**Volume per atom, formation energy and density for a set of crystals that contain platinum**

In the table below are the volume per atom, formation energy and density of 8 crystals that contain platinum. These values were not taken from elsewhere but calculated by us with PBE+D3(BJ) in VASP. Unlike the other columns, the mean atomic mass was not calculated but taken from the formula of each crystal.

| crystal | structure | volume per atom (Å³) | formation energy (eV/atom) | mean atomic mass (u) | density (g/cm³) |
|---|---|---|---|---|---|
| PtW3S8 | P-6m2 | 17.665 | -0.644 | 84 | 7.857 |
| TaPtAs2Cl2 | Pm | 20.748 | -0.443 | 99 | 7.960 |
| Pt4Se5S3 | P3m1 | 18.724 | -0.401 | 106 | 9.396 |
| Pt3Se5S | R3 | 19.410 | -0.389 | 112 | 9.621 |
| Pt3Te2Se3S | P3m1 | 20.788 | -0.352 | 123 | 9.847 |
| Pt2TeSe3 | P-3m1 | 20.756 | -0.367 | 126 | 10.063 |
| NiPtTe4 | C2/m | 23.021 | -0.322 | 127 | 9.187 |
| Pt2Te3S | P3m1 | 22.101 | -0.370 | 134 | 10.081 |

On the whole, crystals with a higher mean atomic mass also tend to have a larger volume per atom, although the trend is not without exceptions. This tendency does not hold everywhere. Pt4Se5S3 has a higher mean atomic mass than TaPtAs2Cl2 (106 u against 99 u), yet its volume per atom of 18.724 Å³ is smaller than the 20.748 Å³ of TaPtAs2Cl2.